The following table gives calculated values of density of states near the Fermi level and work function for 9 films with (10-10) faces. All values were obtained with PBE+rVV10L in VASP. Prior to these calculations, all structures were relaxed with PBEsol.

| crystal | crystal structure | film | DOS within 0.2 eV of the Fermi level (states/eV per atom) | work function (eV) |
|---|---|---|---|---|
| Ru(10-10) | hcp | 4.7 Å | 1.45 | 4.95 |
| RhB(10-10) | NiAs type | 11.6 Å | 0.19 | 4.49 |
| WMoN2(10-10) | P-3m1 | 9.8 Å | 0.45 | 4.52 |
| SiC(10-10) | NiAs type | 7.4 Å | 0.42 | 6.08 |
| TaNb3N4(10-10) | – | 10 Å, Ta at the surface | 0.46 | 4.22 |
| ZrN(10-10) | NiAs type | 11.0 Å | 0.41 | 4.07 |
| In(10-10) | P6_3/mmc | 5.7 Å | 0.49 | 4.10 |
| NbN(10-10) | – | 10 Å, Nb at the surface | 0.50 | 3.83 |
| AlCu(10-10) | R-3m | 5.6 Å | 0.34 | 4.44 |

The work function ranges from 3.83 eV for NbN(10-10) to 6.08 eV for SiC(10-10). Comparing the work function with the density of states near the Fermi level across the table reveals no consistent pattern. A mean work function of 4.16 eV is found for the 4 crystals that contain nitrogen, as against 4.81 eV for the rest of the table.